**Crystals that contain chlorine and their calculated net spin moments per atom**

For 9 crystals that contain chlorine, the net spin moments per atom were obtained from HSE06 calculations in VASP 6.6.1 and are collected in the following table. The atomic positions and cell parameters had been optimized with r2SCAN+rVV10 before these calculations were performed. The mean atomic mass was obtained from the formula and not from the calculations.

```
crystal    structure  net moment per atom (μB)  mean atomic mass (u)
ReTe2Cl12        P-1                      0.20                    58
TiCl3            R-3                      0.25                    39
VCl3             R-3                      0.50                    39
NiCl2           R-3m                      0.67                    43
CrCl3            R-3                      0.75                    40
MnCl3            R-3                      1.00                    40
CoCl2      CdI2 type                      1.00                    43
CoCl2           R-3m                      1.00                    43
CrClO           Pmmn                      1.00                    34
```

The mean atomic mass does not vary in any systematic way with the net spin moment per atom for these crystals.